Here are 8 crystals of two elements with their volume per atom and density. The values come from SCAN+rVV10 calculations run in VASP. Mean atomic mass is listed for reference. It follows from the formula.

```
crystal    structure  volume per atom (Å³)  mean atomic mass (u)  density (g/cm³)
NiO2       CdI2 type                  9.72                 30.23              5.2
ZnS      zinc blende                 19.24                 48.72              4.2
SnS             Cmcm                 23.82                 75.38              5.3
PbSe       CsCl type                 26.15                143.09              9.1
In2S3         I4_1md                 29.69                 65.16              3.6
PbTe       rock salt                 33.83                167.40              8.2
Bi2Te3           R3m                 34.90                160.15              7.6
Te2C            Pa-3                 34.92                 89.07              4.2
```

As a rule, though with exceptions, the mean atomic mass is higher where the volume per atom is larger. This does not hold for Te2C and PbTe, though: the volume per atom of Te2C is larger (34.92 Å³ compared with 33.83 Å³), yet its mean atomic mass is lower than that of PbTe (89.07 u compared with 167.40 u). Splitting the table: 3 crystals contain tellurium, and their mean volume per atom is 34.55 Å³, against 21.72 Å³ for the remaining ones. The volume per atom hardly differs between Bi2Te3 (34.90 Å³) and Te2C (34.92 Å³), yet the mean atomic mass does: 160.15 u against 89.07 u.